# Results for crystals of space group P4mm that contain phosphorus: elastic constant C33, lattice parameter a and elastic constant C13

The table lists the elastic constant C33, lattice parameter a and elastic constant C13 of 12 crystals of space group P4mm that contain phosphorus, calculated with PET-OMAD-S in UPET 0.3.1.

| crystal | C33 (GPa) | a (Å) | C13 (GPa) |
|---|---|---|---|
| Ga2InAsP2 | 99 | 3.74 | 32 |
| Cu2PbAsP | 98 | 3.72 | 50 |
| BaCu2AsP | 76 | 4.09 | 45 |
| SrZn2AsP | 75 | 4.12 | 35 |
| Zn2PbSbP | 72 | 4.01 | 41 |
| Li2PbAsP | 71 | 3.88 | 28 |
| SrCd2AsP | 65 | 4.37 | 29 |
| RbTi2PC | 63 | 4.03 | 22 |
| SrMg2AsP | 62 | 4.41 | 28 |
| KTi2PC | 59 | 4.03 | 19 |
| SrHg2AsP | 57 | 4.43 | 28 |
| BaMg2AsP | 54 | 4.48 | 30 |

The largest lattice parameter a in the table belongs to BaMg2AsP, at 4.48 Å, and the smallest to Cu2PbAsP, at 3.72 Å. Where the elastic constant C33 is higher, the lattice parameter a is usually smaller. Compare BaCu2AsP with Li2PbAsP: the elastic constant C33 is 76 GPa against 71 GPa, while the lattice parameter a is 4.09 Å against 3.88 Å, so BaCu2AsP has the larger lattice parameter a despite the higher elastic constant C33.